Net spin moment per atom and volume per atom of crystals that contain cobalt

Given below are net spin moment per atom and volume per atom of 12 crystals that contain cobalt, as calculated with PBEsol using the unnamed code.

\begin{tabular}{lrrr}
\hline
crystal & structure & net moment per atom (μB) & volume per atom (Å³) \\
\hline
FeCo & Imma & 2.16 & 10.9 \\
MnFeCo2B2 & Fmm2 & 0.78 & 8.5 \\
CoW7 & Cmmm & 0.21 & 15.1 \\
CoNi6Pt & P4/mmm & 0.75 & 11.1 \\
Mg2CdCo3O6 & R3 & 0.75 & 12.1 \\
Co3Ir & Cmmm & 1.19 & 11.5 \\
Mn2Fe2Co & C2/m & 1.60 & 10.7 \\
Fe7Co & Immm & 2.21 & 10.9 \\
MnCoSb4 & P2/m & 0.31 & 20.2 \\
Mg2CoIr5B2 & P4/mbm & 0.25 & 12.6 \\
Co2Ni5Pt & P4/mmm & 0.90 & 11.1 \\
ZnCoTe2 & P-4m2 & 0.00 & 25.5 \\
\hline
\end{tabular}

Of all entries, Fe7Co has the largest net spin moment per atom (2.21 μB) and ZnCoTe2 the smallest (0.00 μB). A tendency is seen: as the net spin moment per atom rises, the volume per atom mostly falls. The trend is not followed by FeCo and MnFeCo2B2. The net spin moment per atom of FeCo is larger (2.16 μB, against 0.78 μB for MnFeCo2B2), while the volume per atom of FeCo, at 10.9 Å³, is larger than the 8.5 Å³ of MnFeCo2B2.